**Crystals that contain arsenic: calculated volume per atom and density**

The table lists the volume per atom and density of 7 crystals that contain arsenic, as calculated with PET-OMat-S in UPET. The mean atomic masses are obtained from the formulas, not from the calculations.

| crystal | structure | mean atomic mass (u) | volume per atom (Å³) | density (g/cm³) |
|---|---|---|---|---|
| AlB5As6 | Pm | 44.2 | 15.489 | 4.7 |
| Ga5AsP3N | Imm2 | 53.0 | 19.281 | 4.6 |
| Cu3As | ReO3 type | 66.4 | 23.627 | 4.7 |
| CrFeAs4 | P2/m | 67.9 | 16.154 | 7.0 |
| CrMoAs4 | P2/m | 74.6 | 18.347 | 6.8 |
| AlIn5As6 | P3m1 | 87.6 | 28.580 | 5.1 |
| In12BiSb2As3P6 | P1 | 93.4 | 29.893 | 5.2 |

- The volume per atom is largest for In12BiSb2As3P6, at 29.893 Å³, and smallest for AlB5As6, at 15.489 Å³.
- The mean atomic mass broadly follows the volume per atom: where the volume per atom is larger, the mean atomic mass is mostly higher too.
- An exception is found in Ga5AsP3N and CrFeAs4: although the volume per atom of Ga5AsP3N is larger (19.281 Å³ against 16.154 Å³), its mean atomic mass is lower than that of CrFeAs4 (53.0 u against 67.9 u).
- Similarly, Cu3As and CrMoAs4 do not conform. The volume per atom of Cu3As, 23.627 Å³, is larger than the 18.347 Å³ of CrMoAs4. Even so, the mean atomic mass of Cu3As (66.4 u) is lower than that of CrMoAs4 (74.6 u).